Crystals of space group I4/mmm: elastic constant C12, minimum optical phonon frequency and Debye temperature

The table below gives the elastic constant C12, minimum optical phonon frequency and Debye temperature of 12 crystals of space group I4/mmm, calculated with PBEsol in the unnamed code.

```
crystal   C12 (GPa)  min. optical phonon at Γ (cm⁻¹)  elastic Debye temperature (K)
Hf2WC3          231                            129.3                            554
Zr3CN2          188                            176.6                            708
V3Pd2           170                            102.6                            370
Ti4CN2          160                            239.2                            775
Ta8Co           156                             87.5                            272
Hf2Nb2C3        151                            160.8                            506
Zr3RuN4         129                           -120.8                            564
Ti3VC4          127                            271.1                            964
TaAl3           103                            162.7                            521
ThAl8Ni4         67                             94.3                            515
Th2BiN2          58                             56.3                            234
Ca4Bi2O          25                             59.6                            268
```

Where the Debye temperature is higher, the minimum optical phonon frequency is generally higher too. Zr3RuN4 is an exception: its Debye temperature is higher than that of V3Pd2 (564 K against 370 K), yet its minimum optical phonon frequency is lower (-120.8 cm⁻¹ against 102.6 cm⁻¹). Of the crystals listed, Ti3VC4 has the highest minimum optical phonon frequency (271.1 cm⁻¹) and Zr3RuN4 the lowest minimum optical phonon frequency (-120.8 cm⁻¹).

Frequencies listed as negative in the table are imaginary. Where they occur, the structure is not stable in the form given.